The defect formation energy and outward shift of the neighbours of 13 point defects in crystals that contain nitrogen were computed in SevenNet at the SevenNet-l3i5 level and are listed here.

\begin{tabular}{lrrrr}
\hline
crystal & crystal structure & defect & defect formation energy (eV) & mean outward shift of neighbours (Å) \\
\hline
Cu4HN & P-42m & N vacancy, +1.2\% biaxial strain in the (001) plane, cell of 23 atoms & -2.0 & -0.28 \\
AlGa3In4N8 & P-4 & Al-on-In antisite (site 1 of 3), cell of 32 atoms & -2.7 & -0.22 \\
AlGa2In3N6 & Cm & Ga-on-In antisite (site 1 of 3), cell of 36 atoms & -1.3 & -0.16 \\
Cu3N & ReO3 type & N vacancy, cell of 31 atoms & 1.4 & -0.13 \\
Si3N4 & P6\_3/m & N vacancy (site 1 of 2), cell of 41 atoms & 3.0 & -0.08 \\
Ca2ZnN2 & I4/mmm & Zn-on-Ca antisite, cell of 25 atoms & 2.8 & -0.07 \\
PdN2O6 & – & O vacancy (site 1 of 3), sheet, cell of 35 atoms & 0.7 & -0.02 \\
VWN2 & P6\_3/mmc & N vacancy, cell of 31 atoms & 2.1 & 0.01 \\
HfTi2N3 & I4/mmm & Ti vacancy, cell of 29 atoms & 2.8 & 0.10 \\
YScN2 & P4/mmm & N vacancy (next to 4 Sc and 2 Y), cell of 31 atoms & 2.9 & 0.13 \\
AlGa2PN2 & Cm & P-on-Al antisite (3-fold site), cell of 24 atoms & 2.7 & 0.17 \\
Zr2SN2 & P6\_3/mmc & Zr vacancy, cell of 39 atoms & 10.0 & 0.18 \\
Al7GaN8 & Cm & Al vacancy (site 2 of 7), cell of 31 atoms & 8.6 & 0.50 \\
\hline
\end{tabular}

Where the defect formation energy is higher, the outward shift of the neighbours is usually larger too. The tendency fails for the N vacancy in Si3N4 and the P-on-Al antisite in AlGa2PN2. Although the N vacancy in Si3N4 has the higher defect formation energy, 3.0 eV against 2.7 eV, its outward shift of the neighbours of -0.08 Å is smaller than the 0.17 Å of the P-on-Al antisite in AlGa2PN2. The Zn-on-Ca antisite in Ca2ZnN2 and the N vacancy in VWN2 form a further exception. The defect formation energy of the Zn-on-Ca antisite in Ca2ZnN2, 2.8 eV, is higher than the 2.1 eV of the N vacancy in VWN2, but its outward shift of the neighbours, -0.07 Å, is smaller than the 0.01 Å of the N vacancy in VWN2. The defects are neutral. Their energies refer to atoms exchanged with the pure elements.